### Computed values of densities for crystals that contain sodium

The following table contains calculated densities for 11 crystals that contain sodium. The calculations used PBEsol+D3(BJ) as implemented in SIESTA. The mean atomic mass given in the table derives from the formula alone.

| crystal | structure | density (g/cm³) | mean atomic mass (u) |
|---|---|---|---|
| NaAgAu2F8 | I422 | 6.829 | 56 |
| NaZnHBr2 | Pmmm | 4.404 | 50 |
| Na2MgSe2 | P-4m2 | 2.852 | 46 |
| Na2Se | antifluorite | 2.809 | 42 |
| NaMgHBr2 | Pmmm | 3.421 | 42 |
| Na4Mg2Se3S | Fmm2 | 2.636 | 41 |
| NaCdF3 | cubic perovskite | 3.908 | 38 |
| Na4BrCl3 | Pm-3m | 2.635 | 35 |
| Na2S | antifluorite | 1.967 | 26 |
| Na2O | rutile | 2.152 | 21 |
| Na2O | antifluorite | 2.537 | 21 |

The highest and lowest values of the density are those of NaAgAu2F8 (6.829 g/cm³) and Na2S (1.967 g/cm³). Crystals with a higher mean atomic mass generally have a higher density as well. Although Na2Se has a higher mean atomic mass than NaCdF3 (42 u and 38 u), its density of 2.809 g/cm³ is lower than the 3.908 g/cm³ of NaCdF3. Density is the ratio of mean atomic mass to volume per atom, so the larger volume per atom of Na2Se (24.62 Å³, against 16.35 Å³ for NaCdF3) makes it the less dense crystal in spite of its heavier atoms. Along Na2O (antifluorite) 2.537 g/cm³, Na2S 1.967 g/cm³, Na2Se 2.809 g/cm³, one element descends its group, and the density rises at some steps and falls at others. Whether each of these crystals can be prepared is not determined by such calculations. Some are known only as theoretical structures.